Data for crystals that contain antimony: calculated volume per atom, minimum optical phonon frequency and density

This table collects calculated volume per atom, minimum optical phonon frequency and density for 8 crystals that contain antimony. The method throughout is RPBE, and the program is SIESTA. Unlike the other columns, the mean atomic mass was not calculated but simply taken from the formula.

| crystal | structure | volume per atom (Å³) | min. optical phonon at Γ (cm⁻¹) | density (g/cm³) | mean atomic mass (u) |
|---|---|---|---|---|---|
| KSbO2 | R-3m | 17.933 | -119 | 4.5 | 48 |
| Al3SbAs2 | P3m1 | 26.523 | 57 | 3.7 | 59 |
| Ga3SbAs2 | P3m1 | 27.324 | 49 | 4.9 | 80 |
| Al2SbAs | P-4m2 | 27.458 | 81 | 3.8 | 63 |
| Ga3Sb2As | Imm2 | 29.384 | 58 | 5.0 | 88 |
| GaAlSb2 | P-4m2 | 31.312 | 62 | 4.5 | 85 |
| In2SbAs | P3m1 | 34.432 | 30 | 5.1 | 107 |
| In2SbAs | P-4m2 | 34.695 | 45 | 5.1 | 107 |

The 3 crystals that contain aluminium have a mean density of 4.0 g/cm³. For the others the mean is 4.9 g/cm³. The density and the mean atomic mass tend to go together here. Where the density is higher, the mean atomic mass is mostly higher as well.

Compare KSbO2 with Al2SbAs: the density of KSbO2 is higher (4.5 g/cm³ against 3.8 g/cm³), while its mean atomic mass is lower (48 u against 63 u). This runs against the tendency. Al2SbAs has heavier atoms than KSbO2 and is still less dense. The larger volume per atom of Al2SbAs, 27.458 Å³ compared with 17.933 Å³, accounts for this, since density is mean atomic mass divided by volume per atom. When checking the phonon frequencies below, look first for negative entries. Each of them marks an imaginary frequency, which means the structure is not stable in the form listed.